### Data brief: mean nearest-neighbour distance and Young's modulus of crystals that contain rhodium

Calculated values of mean nearest-neighbour distance and Young's modulus are given for 12 crystals that contain rhodium. The calculations used SevenNet-0 in SevenNet.

| crystal | mean nearest-neighbour distance (Å) | Young's modulus (GPa) |
|---|---|---|
| CdRh2Ge3 (Fmm2) | 2.621 | 64 |
| Al5Ni3CuRh (P4mm) | 2.516 | 89 |
| Al2NiRh (P4/mmm) | 2.560 | 97 |
| MnGaNiRh (Pmmm) | 2.610 | 106 |
| Co2RhMo (P3m1) | 2.547 | 108 |
| TaRhRu2 (P4/mmm) | 2.754 | 115 |
| TiCoRhRu (Pmmm) | 2.630 | 118 |
| AgRh2Ru (P3m1) | 2.698 | 122 |
| RhW (WC type) | 2.748 | 143 |
| Fe2CoNiPt3Rh (Pmm2) | 2.597 | 163 |
| Co3Rh (Cu3Au type) | 2.541 | 171 |
| Ni2RhIrMo12 (Fm-3) | 2.541 | 200 |

No clear link between the mean nearest-neighbour distance and the Young's modulus appears in these data. Co2RhMo and Co3Rh have nearly the same mean nearest-neighbour distance (2.547 Å and 2.541 Å) but clearly different Young's modulus: 108 GPa against 171 GPa.